Table of density, band gap and mean nearest-neighbour distance for crystals that contain nitrogen

For 19 crystals that contain nitrogen, the table gives density, band gap and mean nearest-neighbour distance as calculated with MS1 in VASP 6.6.1.

```
crystal               density (g/cm³)  band gap (eV)  mean nearest-neighbour distance (Å)
Sc3GaInN5 (R3m)                  5.68           1.58                                 2.24
TaNbCN (P-6m2)                  11.22           0.00                                 2.22
Sc3AlInN5 (R3m)                  5.16           1.36                                 2.22
TaWCN (P-6m2)                   15.25           0.00                                 2.19
LiMgN (half-Heusler)             2.48           2.89                                 2.14
CaTiN2 (I-42d)                   3.29           3.04                                 2.06
MgGeN2 (I-42d)                   4.44           3.07                                 1.92
AlN (wurtzite)                   3.26           4.81                                 1.89
BeGeN2 (I-42d)                   4.97           3.75                                 1.79
Si3GeSn2N8 (Cc)                  4.71           2.25                                 1.78
Ge2N2O (Cmc2_1)                  4.58           3.33                                 1.78
Si3Ge3N8 (Cc)                    4.30           3.83                                 1.76
Si3N4 (P6_3/m)                   3.18           5.00                                 1.73
SiGeN2O (P2_1)                   3.75           4.41                                 1.69
Si3GeN4O2 (P1)                   3.28           4.86                                 1.68
Si2N2O (Cmc2_1)                  2.78           5.65                                 1.67
KN3 (R-3m)                       1.61           4.58                                 1.61
NaN3 (R-3m)                      1.85           4.44                                 1.51
LiN3 (R-3m)                      1.83           4.08                                 1.45
```

Of all entries, TaWCN has the highest density (15.25 g/cm³) and KN3 the lowest (1.61 g/cm³). The density mostly rises with the mean nearest-neighbour distance: a larger mean nearest-neighbour distance tends to mean a higher density.

LiMgN and Si3Ge3N8 run against this: LiMgN has the larger mean nearest-neighbour distance (2.14 Å against 1.76 Å), yet its density is lower (2.48 g/cm³ against 4.30 g/cm³). CaTiN2 is a further exception: its mean nearest-neighbour distance is larger than that of Si3GeSn2N8 (2.06 Å against 1.78 Å), yet its density is lower (3.29 g/cm³ against 4.71 g/cm³).